# Table of mean nearest-neighbour distance, lattice parameter c and bulk modulus for crystals of space group Amm2

For 17 crystals of space group Amm2 I ran Stillinger-Weber calculations in LAMMPS. The table shows the resulting mean nearest-neighbour distance, lattice parameter c and bulk modulus.

| crystal | mean nearest-neighbour distance (Å) | c (Å) | bulk modulus (GPa) |
|---|---|---|---|
| Hg8Te6SeS | 2.6734 | 12.6601 | 46 |
| ZnCd3Te3Se | 2.6373 | 12.5692 | 47 |
| Cd4Te2SeS | 2.6360 | 12.5459 | 48 |
| Cd7HgTe2Se6 | 2.6445 | 12.3394 | 50 |
| Hg4TeSe2S | 2.6051 | 12.2428 | 52 |
| Cd4TeSeS2 | 2.5763 | 12.1222 | 54 |
| Cd2Hg2TeSeS2 | 2.5832 | 12.1922 | 55 |
| ZnCd3TeSe3 | 2.5637 | 12.1523 | 55 |
| Cd4SeS3 | 2.5368 | 11.7820 | 59 |
| Zn2Cd2Te2SeS | 2.5240 | 12.1832 | 60 |
| ZnCd3Se3S | 2.5193 | 11.7775 | 60 |
| Zn2CdHg5Se4S4 | 2.4827 | 11.7940 | 64 |
| ZnCd3SeS3 | 2.4543 | 11.5804 | 65 |
| ZnCd2HgS4 | 2.4400 | 11.4179 | 66 |
| ZnCdHg2S4 | 2.4414 | 11.5416 | 67 |
| Zn7HgTe2Se6 | 2.4949 | 11.7225 | 69 |
| Zn4TeSe3 | 2.4853 | 11.6013 | 75 |

- I get the highest bulk modulus for Zn4TeSe3, 75 GPa, and the lowest bulk modulus for Hg8Te6SeS, 46 GPa.
- I see a tendency for a higher bulk modulus to come with a smaller mean nearest-neighbour distance, with a few entries that don't follow it.
- I'd point to Zn7HgTe2Se6 and ZnCd3SeS3 as one exception. The bulk modulus is 69 GPa for Zn7HgTe2Se6 and 65 GPa for ZnCd3SeS3, while the mean nearest-neighbour distance is 2.4949 Å for Zn7HgTe2Se6 and 2.4543 Å for ZnCd3SeS3, so the mean nearest-neighbour distance of Zn7HgTe2Se6 is larger despite its higher bulk modulus.
- I also see this with Zn4TeSe3 compared to ZnCd2HgS4. The bulk modulus of Zn4TeSe3 is higher, 75 GPa against 66 GPa, while its mean nearest-neighbour distance is larger, 2.4853 Å against 2.4400 Å.